We consider 6 sheets that contain phosphorus. For each of them, layer spacing and interlayer binding energy were calculated with rev-vdW-DF2, using VASP 6.6.1.

```
crystal,form,layer spacing (Å),binding energy of the two layers (J/m²)
BP,"parallel, B over a hollow",3.62,0.313
CrPCl,"turned 180°, P over Cl",5.87,0.260
CrPI,"turned 180°, P over a hollow",5.94,0.536
SrPbPI,"turned 180°, Pb over P",8.51,0.259
LuTlPI,"parallel, Tl over I",9.27,0.148
Ti2PTe2,"turned 180°, Te over Te",10.28,0.251
```

The layer spacing and the interlayer binding energy are roughly opposed here. A larger layer spacing generally comes with a lower interlayer binding energy. An exception to the trend: CrPI has a larger layer spacing than BP (5.94 Å against 3.62 Å), but a higher interlayer binding energy (0.536 J/m² against 0.313 J/m²). Two crystals can match in the layer spacing and still differ in the interlayer binding energy. For CrPCl and CrPI the layer spacings are 5.87 Å and 5.94 Å. The interlayer binding energies are 0.260 J/m² and 0.536 J/m². The layer spacing ranges from 3.62 Å for BP to 10.28 Å for Ti2PTe2. So Ti2PTe2 has the largest value, and BP has the smallest.